Defect formation energy and maximum shift of a host atom across point defects in crystals that contain oxygen

The table we put together listed the defect formation energy and maximum shift of a host atom of 15 point defects in crystals that contain oxygen, all calculated with MACE-MPA-0+D3(BJ) in MACE 0.3.16.

```
crystal    crystal structure                                                          defect  defect formation energy (eV)  max. shift of a host atom (Å)
HfTiO4                  P2_1                             Hf-on-Ti antisite, cell of 24 atoms                         -1.82                           0.09
MgZnCdO3                P3m1                               Li interstitial, cell of 37 atoms                         -1.32                           0.21
Rb2KTaO8               I-42m                       O vacancy (site 2 of 2), cell of 23 atoms                          0.22                           0.99
Li3BrO                 Pm-3m                               Li interstitial, cell of 41 atoms                          0.34                           0.94
ZrHf3O8                P-4m2               Zr-on-Hf antisite (site 1 of 2), cell of 48 atoms                          0.62                           0.03
MgZnO2                 P-4m2                                H interstitial, cell of 33 atoms                          1.00                           0.33
SrTiO3      cubic perovskite                                O interstitial, cell of 41 atoms                          3.51                           0.31
SiGe2SnO8               Cmm2  O vacancy (next to 1 Ge, 1 O, 1 Si and 1 Sn), cell of 23 atoms                          4.01                           0.82
Sc2GaInO6                 R3               Ga-on-Sc antisite (site 1 of 2), cell of 40 atoms                          4.40                           0.09
Sr2HfSnO6               I4/m                       O vacancy (6-fold site), cell of 29 atoms                          5.80                           0.29
Hf3TiO8                 C222                       O vacancy (site 1 of 3), cell of 35 atoms                          5.84                           0.19
Al2GaInO6              P-3m1                      O vacancy (next to 3 Al), cell of 29 atoms                          6.90                           0.09
MgCuO3                   R-3                                    Mg vacancy, cell of 39 atoms                          7.80                           0.18
Li2NbSbO6                 R3                             Li-on-Nb antisite, cell of 40 atoms                         10.63                           0.12
TaNbO5                P2_1/m                                    Ta vacancy, cell of 27 atoms                         13.37                           1.17
```

Of all the crystals, the Ta vacancy in TaNbO5 had the highest defect formation energy, 13.37 eV, and the Hf-on-Ti antisite in HfTiO4 had the lowest defect formation energy, -1.82 eV. Here maximum shift of a host atom did not follow defect formation energy in either direction in any clear way. The defects were neutral, and their energies were for atoms exchanged with the pure elements.